**Computed mean nearest-neighbour distance, surface energy and work function of films with (100) faces that contain copper**

8 films with (100) faces that contain copper, each with its mean nearest-neighbour distance, surface energy and work function. The numbers come from my r2SCAN calculations in the unnamed plane-wave code.

\begin{tabular}{lrrrrr}
\hline
crystal & crystal structure & film & mean nearest-neighbour distance (Å) & surface energy (J/m²) & work function (eV) \\
\hline
AlCu3Pt4(100) & I4/mmm & 7.9 Å & 2.57 & 2.002 & 5.03 \\
NiCu5(100) & C2/m & 12.2 Å & 2.49 & 1.614 & 4.88 \\
Cu2SnTe3(100) & Imm2 & 6.5 Å & 2.56 & 0.368 & 4.88 \\
AlCu(100) & C2/m & 6.0 Å & 2.41 & 1.581 & 4.24 \\
ThCu2Si2(100) & I4/mmm & 8.2 Å & 2.49 & 1.726 & 4.06 \\
SrCu2O3(100) & Cmmm & 5.9 Å & 2.00 & 1.026 & 3.97 \\
Sr2FeCuSO3(100) & P4/nmm & 9.6 Å & 2.15 & 0.944 & 3.27 \\
Ba2CuO3(100) & Immm & 9.4 Å & 2.14 & 1.318 & 2.70 \\
\hline
\end{tabular}

The mean nearest-neighbour distance and the work function tend to rise together in this table. ThCu2Si2(100) and AlCu(100) go against this. ThCu2Si2(100) has the larger mean nearest-neighbour distance (2.49 Å against 2.41 Å), yet its work function is smaller: 4.06 eV against 4.24 eV. The mean nearest-neighbour distance is largest for AlCu3Pt4(100), with 2.57 Å, and smallest for SrCu2O3(100), with 2.00 Å.